Each of the 8 sheets that contain bromine in the table was calculated with HSE06 in VASP 6.6.1, and the table gives the resulting maximum atomic spin moment and ionisation energy. Structural relaxation was carried out in advance with r2SCAN, and the values were calculated for those structures.

```
crystal        max. spin moment of an atom (μB)  ionisation energy (eV)
Mg2Fe2I5BrCl2                               3.6                     6.5
TiBr3                                       0.9                     6.8
MnBr2                                       4.6                     7.3
MgFeBr3Cl                                   3.6                     7.3
NiBr2                                       1.6                     7.3
CoBr2                                       2.7                     7.4
Cr2IBr3Cl2                                  3.1                     7.5
Zn3NiBr8                                    1.6                     7.7
```

In maximum atomic spin moment, the table spans from TiBr3, at 0.9 μB, up to MnBr2, at 4.6 μB. No clear connection between maximum atomic spin moment and ionisation energy can be seen among these crystals. The mean maximum atomic spin moment is 3.4 μB for the 3 crystals that contain chlorine and 2.3 μB for all other entries.